For this report I calculated the distance to the site's neighbours and change in volume per atom of 9 nitrogen-doped crystals with PET-OMat-S, using UPET 0.3.1, and the results are collected in the table.

```
crystal     crystal structure                     defect  mean distance to neighbours (Å)  change in volume (%)
Rb3NbO8                 I-42m  N-doped, cell of 24 atoms                           1.3617                   0.8
VS2O8                      R3  N-doped, cell of 33 atoms                           1.6065                   0.3
WMoO6                  P4/nmm  N-doped, cell of 32 atoms                           1.6890                   0.7
ZrHfTi2O8                  Pm  N-doped, cell of 24 atoms                           1.9326                   0.4
TeO2                 P4_32_12  N-doped, cell of 24 atoms                           1.9545                  -1.1
Zn3CdSe2S2               P3m1  N-doped, cell of 32 atoms                           2.0132                  -2.5
ZrO2                 I4_1/amd  N-doped, cell of 30 atoms                           2.0845                   0.3
Si4Ge3Sn5                P3m1  N-doped, cell of 36 atoms                           2.1917                  -3.3
Ta2C                CdI2 type  N-doped, cell of 27 atoms                           2.1972                  -0.3
```

The distance to the site's neighbours and the change in volume per atom mostly move in opposite directions: when the distance to the site's neighbours is larger, the change in volume per atom is usually smaller. For N-doped ZrO2 and N-doped TeO2, the relation is reversed. The distance to the site's neighbours of N-doped ZrO2 is larger (2.0845 Å against 1.9545 Å), but its change in volume per atom is larger (0.3 % against -1.1 %). The mean change in volume per atom is 0.2 % among the 6 crystals that contain oxygen and -2.0 % among those that do not.